## The transverse speed of sound, Poisson's ratio and elastic constant C44 of crystals that contain aluminium

Using MACE 0.3.16 with MACE-MPA-0, the transverse speed of sound, Poisson's ratio and elastic constant C44 were calculated for 9 crystals that contain aluminium, and the table below gives the values.

```
crystal,structure,transverse speed of sound (km/s),Poisson's ratio,C44 (GPa)
AlIn2N3,P-3m1,3.76,0.279,105
MgZnAl4S8,F-43m,3.75,0.306,57
TaAl3Ru2,P4mm,3.35,0.281,111
SrAl2,cubic Laves,3.25,0.200,35
LiAlGe,half-Heusler,3.16,0.259,34
Ta2Al3Pt,R-3m,2.96,0.293,96
NbAl,P4/mmm,2.76,0.391,103
Cr4AlAuS8,F-43m,2.72,0.337,40
AlRe3,R-3m,2.07,0.396,54
```

A tendency can be seen for the transverse speed of sound to be lower in crystals whose Poisson's ratio is higher. MgZnAl4S8 and LiAlGe run against this tendency: the Poisson's ratio of MgZnAl4S8 is higher (0.306 against 0.259), yet its transverse speed of sound is higher (3.75 km/s against 3.16 km/s). Further, the transverse speed of sound of AlIn2N3 (3.76 km/s) is higher than that of SrAl2 (3.25 km/s), even though AlIn2N3 has the higher Poisson's ratio of the two, with 0.279 against 0.200. With 3.76 km/s, AlIn2N3 shows the highest transverse speed of sound of the set, whereas AlRe3, at 2.07 km/s, shows the lowest transverse speed of sound.